Here are 9 crystals of two elements with their mean nearest-neighbour distance, c-axis product of resistivity and mean free path and Drude plasma energy. None of these numbers were measured. They come from PBEsol calculations run in VASP 6.6.1. The mean atomic mass is bookkeeping. It follows from the formula of each crystal.

\begin{tabular}{lrrrrr}
\hline
crystal & structure & mean nearest-neighbour distance (Å) & c-axis product of resistivity and mean free path (×10⁻¹⁶ Ω m²) & mean atomic mass (u) & Drude plasma energy (eV) \\
\hline
VAl2 & P6/mmm & 2.5545 & 9.80 & 35.0 & 3.7 \\
AlCu3 & P-6m2 & 2.5265 & 9.72 & 54.4 & 6.7 \\
ScSe & NiAs type & 2.7159 & 10.82 & 62.0 & 3.7 \\
RuSe2 & rutile & 2.4249 & 32.28 & 86.3 & 2.7 \\
AgPd3 & I4/mmm & 2.7523 & 8.87 & 106.8 & 5.0 \\
CoAu & P4/mmm & 2.6786 & 6.49 & 128.0 & 6.6 \\
TaNb & P4/mmm & 2.8340 & 5.56 & 136.9 & 8.0 \\
Hf2Ge & I4/mcm & 2.7420 & 10.15 & 143.2 & 3.8 \\
PtRu & P4/nmm & 2.6436 & 9.48 & 148.1 & 7.5 \\
\hline
\end{tabular}

In most cases, the crystal with the larger c-axis product of resistivity and mean free path has the lower Drude plasma energy. AlCu3 and AgPd3 go against the trend. The c-axis product of resistivity and mean free path is 9.72 ×10⁻¹⁶ Ω m² for AlCu3 and 8.87 ×10⁻¹⁶ Ω m² for AgPd3. But the Drude plasma energy is 6.7 eV for AlCu3 and 5.0 eV for AgPd3, so it is higher for AlCu3. PtRu and CoAu also go against the trend. PtRu has the larger c-axis product of resistivity and mean free path, 9.48 ×10⁻¹⁶ Ω m² against 6.49 ×10⁻¹⁶ Ω m². Yet its Drude plasma energy is higher, at 7.5 eV against 6.6 eV. Similar c-axis product of resistivity and mean free path does not mean similar Drude plasma energy. VAl2 and AlCu3 show this, with a c-axis product of resistivity and mean free path of 9.80 ×10⁻¹⁶ Ω m² and 9.72 ×10⁻¹⁶ Ω m² but a Drude plasma energy of 3.7 eV and 6.7 eV. The c-axis product of resistivity and mean free path ranges from 5.56 ×10⁻¹⁶ Ω m² for TaNb up to 32.28 ×10⁻¹⁶ Ω m² for RuSe2.